### Computed product of resistivity and mean free path, density and volume per atom of selected crystals of space group P4/mmm

Here we collect calculated product of resistivity and mean free path, density and volume per atom for 9 crystals of space group P4/mmm. The calculations used PBEsol and were run in SIESTA. The mean atomic mass is included for reference. It is fixed by the formula, not computed.

| crystal | resistivity × mean free path (×10⁻¹⁶ Ω m²) | mean atomic mass (u) | density (g/cm³) | volume per atom (Å³) |
|---|---|---|---|---|
| KPb | 13.16 | 123.1 | 6.02 | 33.964 |
| SnPb | 8.10 | 163.0 | 9.29 | 29.128 |
| AgAu | 9.11 | 152.4 | 14.94 | 16.945 |
| TaAl | 13.09 | 104.0 | 10.53 | 16.392 |
| AgPt | 8.27 | 151.5 | 15.94 | 15.783 |
| TiGa | 9.49 | 58.8 | 6.41 | 15.223 |
| PtRh | 3.30 | 149.0 | 17.32 | 14.282 |
| TiNi | 5.14 | 53.3 | 6.78 | 13.053 |
| NiRh | 4.14 | 80.8 | 11.14 | 12.048 |

The product of resistivity and mean free path is largest for KPb (13.16 ×10⁻¹⁶ Ω m²) and smallest for PtRh (3.30 ×10⁻¹⁶ Ω m²). The product of resistivity and mean free path and the volume per atom tend to go together in this table: a larger product of resistivity and mean free path usually comes with a larger volume per atom. The trend does not hold for TiGa and SnPb. The product of resistivity and mean free path is 9.49 ×10⁻¹⁶ Ω m² for TiGa and 8.10 ×10⁻¹⁶ Ω m² for SnPb, while the volume per atom is 15.223 Å³ and 29.128 Å³ respectively, so the volume per atom of TiGa is smaller. With products of resistivity and mean free path of 13.16 ×10⁻¹⁶ Ω m² and 13.09 ×10⁻¹⁶ Ω m², KPb and TaAl are hardly different in this respect. Their volumes per atom, 33.964 Å³ and 16.392 Å³, are clearly apart.